### Crystals of three elements and their mean nearest-neighbour distance and density

We calculated mean nearest-neighbour distance and density for 12 crystals of three elements with PET-OMat-S, using UPET, and put the results in the table below. The mean atomic mass follows directly from the chemical formula, so no calculation was needed for it.

```
crystal	mean nearest-neighbour distance (Å)	density (g/cm³)	mean atomic mass (u)
AlFeF5 (Immm)	1.8418	3.4	25
Pt8SiGe3 (I4/mmm)	2.5111	14.9	151
Si2GeN4 (I-42d)	1.7689	4.2	26
Si7PbC8 (P3m1)	1.9081	4.6	31
Ta6CN2 (P312)	2.1697	15.3	125
VNiAg (Imm2)	2.5733	8.7	73
LaWAs3 (R-3c)	2.6334	7.9	110
CoSnPb (Ima2)	2.7830	10.7	128
Al3NiRu2 (Pmmm)	2.5381	7.2	57
Pb3TeSe2 (I4/mmm)	3.0981	7.9	151
SrLiAs (P-6m2)	2.8135	3.8	56
Mg2CdN2 (P-3m1)	2.2010	4.8	38
```

In most cases, a crystal with a larger mean nearest-neighbour distance also has a higher mean atomic mass. It doesn't hold for SrLiAs compared with Pt8SiGe3. Its mean nearest-neighbour distance is larger (2.8135 Å against 2.5111 Å), yet its mean atomic mass, at 56 u, is lower than that of Pt8SiGe3, at 151 u. Pb3TeSe2 has the largest mean nearest-neighbour distance here, 3.0981 Å. At the other end is Si2GeN4, with 1.7689 Å. Pt8SiGe3 and Al3NiRu2 show that matching mean nearest-neighbour distance doesn't mean matching mean atomic mass: 2.5111 Å and 2.5381 Å for mean nearest-neighbour distance, but 151 u and 57 u for mean atomic mass.